## Densities of crystals that contain arsenic

The table lists the densities of 19 crystals that contain arsenic, calculated with GFN1-xTB in tblite. Unlike the other columns, the mean atomic mass needs no calculation beyond the formula. These results say nothing about whether all the crystals can be made, and some are purely hypothetical.

```
crystal	structure	mean atomic mass (u)	density (g/cm³)
Ga7As5N2	R3m	63.6	5.091
Al3Ga3As4P2	P-4m2	54.3	4.028
Al5Ga3As8	Cm	59.0	4.347
In5SbAs4	I-4m2	99.6	5.622
Al3BAs4	R3m	48.9	4.155
B7As2N5	I-4m2	21.1	4.446
In5As4P	R3m	90.5	5.412
Ga4SbAs2P3	R3m	64.3	4.444
GaAl3As4	P3m1	56.3	4.205
Al2Ga2As3N	Amm2	54.0	4.500
Ga5SbAs4P2	R3	69.3	4.830
Al4As3N	R3m	43.3	3.742
Al3In2As5	R3m	68.5	4.815
Al3GaSbAs3	Cm	62.1	4.455
In7As2N5	R3m	73.1	6.382
B2AsP	P3m1	31.9	4.226
AlGa3SbAs3	Pmm2	72.8	4.919
Al7As6P	R3m	47.8	3.673
AlGa3As3N	Pmm2	59.4	4.903
```

As a rule, a higher mean atomic mass goes with a higher density, though not in every case. An exception: Al3Ga3As4P2, with mean atomic mass 54.3 u, has a density of 4.028 g/cm³, while B7As2N5, with mean atomic mass 21.1 u, has 4.446 g/cm³. So Al3Ga3As4P2 has the higher mean atomic mass, but its density is lower. Al3Ga3As4P2 is less dense than B7As2N5 although its atoms are heavier. The reason is that they take up more room: 22.39 Å³ against 7.89 Å³ per atom. One more exception: for Al5Ga3As8 the mean atomic mass is higher than for Al2Ga2As3N, 59.0 u compared with 54.0 u, but the density is lower, 4.347 g/cm³ compared with 4.500 g/cm³. More room per atom (22.53 Å³ for Al5Ga3As8, 19.93 Å³ for Al2Ga2As3N) makes Al5Ga3As8 the less dense of the two, even though its atoms are heavier. In7As2N5 (mean atomic mass 73.1 u) and AlGa3SbAs3 (mean atomic mass 72.8 u) are close in mean atomic mass but differ clearly in density, 6.382 g/cm³ against 4.919 g/cm³.